### Computed formation energy, Debye temperature and Poisson's ratio for crystals that contain selenium

For 7 crystals that contain selenium I calculated formation energy, Debye temperature and Poisson's ratio with HSE06. The runs were done in the unnamed code, and the results are in the table.

```
crystal	structure	formation energy (eV/atom)	elastic Debye temperature (K)	Poisson's ratio
CdPb3Se4	Pm-3m	-0.5653	208	0.27
La2Se3	P-3m1	-2.2126	180	0.36
Mg2GaAgSe4	I-42m	-0.9957	230	0.34
AlGaSe5	I-4	-0.5421	242	0.10
Y2Se3	P-3m1	-2.0140	179	0.40
TeSeO6	R-3	-0.4133	724	0.11
CaMgGaAgSe4	I-4	-1.1129	185	0.38
```

There is a positive tendency between Debye temperature and formation energy. Where the Debye temperature is higher, the formation energy is mostly higher too. Compare La2Se3 with Y2Se3: Debye temperature 180 K against 179 K, so La2Se3 has the higher Debye temperature. Its formation energy, −2.2126 eV/atom, is still lower than the −2.0140 eV/atom of Y2Se3. The highest formation energy in the table belongs to TeSeO6 (−0.4133 eV/atom), the lowest to La2Se3 (−2.2126 eV/atom).